Density and mean nearest-neighbour distance of crystals of space group R-3m that contain nitrogen

This table summarises the density and mean nearest-neighbour distance of 8 crystals of space group R-3m that contain nitrogen. The values are not measured but were calculated with r2SCAN in VASP 6.6.1. The mean atomic mass given in the table is not a result of the calculations but follows directly from the formula.

| crystal | mean atomic mass (u) | density (g/cm³) | mean nearest-neighbour distance (Å) |
|---|---|---|---|
| CdCN2 | 38.1 | 4.752 | 1.517 |
| Zr3N2 | 60.3 | 6.878 | 2.296 |
| Zr2Nb3N5 | 53.1 | 7.849 | 2.230 |
| Sr2BrN | 67.3 | 4.540 | 2.791 |
| Ti3V2N5 | 31.6 | 5.715 | 2.087 |
| Hf4CN3 | 96.0 | 13.588 | 2.259 |
| CdGeN2 | 53.3 | 5.392 | 1.869 |
| CdSiN2 | 42.1 | 4.494 | 1.797 |

Of the crystals listed, Sr2BrN has the largest mean nearest-neighbour distance, at 2.791 Å, and CdCN2 the smallest mean nearest-neighbour distance, at 1.517 Å. A higher mean atomic mass is, for the most part, accompanied by a larger mean nearest-neighbour distance. CdSiN2 departs from this trend. Its mean atomic mass is higher than that of Ti3V2N5 (42.1 u against 31.6 u), yet its mean nearest-neighbour distance is smaller (1.797 Å against 2.087 Å). A regular increase in the mean nearest-neighbour distance is seen when a single element is replaced by heavier members of its group: CdCN2 1.517 Å, CdSiN2 1.797 Å, CdGeN2 1.869 Å.